Below are PBE+U results for 6 films that contain oxygen. The calculations were run in VASP 6.6.1 and give the minimum direct gap and electron affinity of each crystal. The atomic positions and cell shapes were taken from a prior PBEsol relaxation.

```json
[
  {"crystal": "Mg2ZnO3(11-20)", "crystal structure": "P-3m1", "film": "9.0 Å", "minimum direct gap (eV)": 1.66, "electron affinity (eV)": 3.2},
  {"crystal": "TiO2(001)", "crystal structure": "P4_2/mnm", "film": "7.4 Å", "minimum direct gap (eV)": 2.22, "electron affinity (eV)": 3.5},
  {"crystal": "ZnO(10-10)", "crystal structure": "wurtzite", "film": "8.4 Å", "minimum direct gap (eV)": 1.56, "electron affinity (eV)": 4.6},
  {"crystal": "ZnCdO2(100)", "crystal structure": "Pmn2_1", "film": "10.2 Å", "minimum direct gap (eV)": 1.02, "electron affinity (eV)": 5.0},
  {"crystal": "V2O5(010)", "crystal structure": "Pmmn", "film": "17.5 Å", "minimum direct gap (eV)": 1.91, "electron affinity (eV)": 5.1},
  {"crystal": "ZnSnO3(001)", "crystal structure": "C2/m", "film": "11.8 Å", "minimum direct gap (eV)": 1.93, "electron affinity (eV)": 6.0}
]
```

Within this set, the electron affinity does not follow the minimum direct gap in any evident way. Of all crystals listed, ZnSnO3(001) has the largest electron affinity (6.0 eV). Mg2ZnO3(11-20) has the smallest electron affinity (3.2 eV).